Here are ionisation energy, electron affinity and band gap for 9 sheets that contain chlorine. The calculations used HSE06@PBE and were carried out in GPAW 26.7.0. The input structures had been relaxed with PBE+D3(BJ).

<table>
<tr><th>crystal</th><th>form</th><th>ionisation energy (eV)</th><th>electron affinity (eV)</th><th>band gap (eV)</th></tr>
<tr><td>Re3Se4Cl</td><td>2 layers</td><td>6.7</td><td>4.904</td><td>1.8</td></tr>
<tr><td>CdGeCl6</td><td>single layer</td><td>8.7</td><td>4.839</td><td>3.9</td></tr>
<tr><td>LiGaCl4</td><td>single layer</td><td>8.7</td><td>4.169</td><td>4.6</td></tr>
<tr><td>CdCl2</td><td>3 layers</td><td>8.9</td><td>3.994</td><td>4.9</td></tr>
<tr><td>ZnCd2Cl6</td><td>2 layers</td><td>8.9</td><td>3.695</td><td>5.2</td></tr>
<tr><td>AlAgCl4</td><td>2 layers</td><td>7.7</td><td>3.023</td><td>4.6</td></tr>
<tr><td>AlCl3</td><td>3 layers</td><td>8.8</td><td>2.063</td><td>6.7</td></tr>
<tr><td>MgCl2</td><td>2 layers</td><td>9.2</td><td>1.899</td><td>7.3</td></tr>
<tr><td>AlClO</td><td>single layer</td><td>8.9</td><td>1.515</td><td>7.4</td></tr>
</table>

- The electron affinity ranges from 1.515 eV for AlClO to 4.904 eV for Re3Se4Cl.
- The electron affinities mostly run against the band gaps. A crystal with a larger band gap usually has a smaller electron affinity.
- CdCl2 and AlAgCl4 are one exception to this. The band gap of CdCl2 is larger (4.9 eV against 4.6 eV). Its electron affinity is larger (3.994 eV against 3.023 eV).
- For the 3 crystals that contain aluminium, the electron affinity averages 2.200 eV. For all others it averages 3.917 eV.